# Crystals of space group P-3m1: computed shear modulus and elastic constant C13

The table below lists the shear modulus and elastic constant C13 of 17 crystals of space group P-3m1, all calculated with PET-OMat-S in UPET 0.3.1.

| crystal | shear modulus (GPa) | C13 (GPa) |
|---|---|---|
| Ti2AlN3 | 176 | 130.1 |
| Hf3Ti3Al6C10 | 145 | 92.8 |
| Zr2MoN3 | 87 | 198.3 |
| Mn2Fe | 68 | 44.4 |
| Ni3IrSi2 | 64 | 144.5 |
| Mn2Pd | 60 | -0.7 |
| VCrAs2 | 58 | 105.1 |
| Ga2FeF9 | 52 | 83.8 |
| Al6Co2CuIr3 | 51 | 112.7 |
| LiIrS2 | 39 | 38.9 |
| Sm2TeS2 | 22 | 42.1 |
| Fe5CoSe6 | 18 | 76.1 |
| LiCu4S4 | 16 | 10.9 |
| Hg2SnTe2Se | 11 | 35.9 |
| MnCdTe2 | 10 | 37.8 |
| Rb3BrCl2 | 7 | 12.9 |
| Cs2CrAgCl6 | 4 | 1.1 |

Where the shear modulus is higher, the elastic constant C13 is mostly higher too. Compared with Fe5CoSe6, Mn2Pd has the higher shear modulus (60 GPa against 18 GPa). Even so, its elastic constant C13 is lower: -0.7 GPa against 76.1 GPa. Further, the elastic constant C13 of Mn2Fe (44.4 GPa) is lower than that of Al6Co2CuIr3 (112.7 GPa), even though Mn2Fe has the higher shear modulus of the two, with 68 GPa against 51 GPa.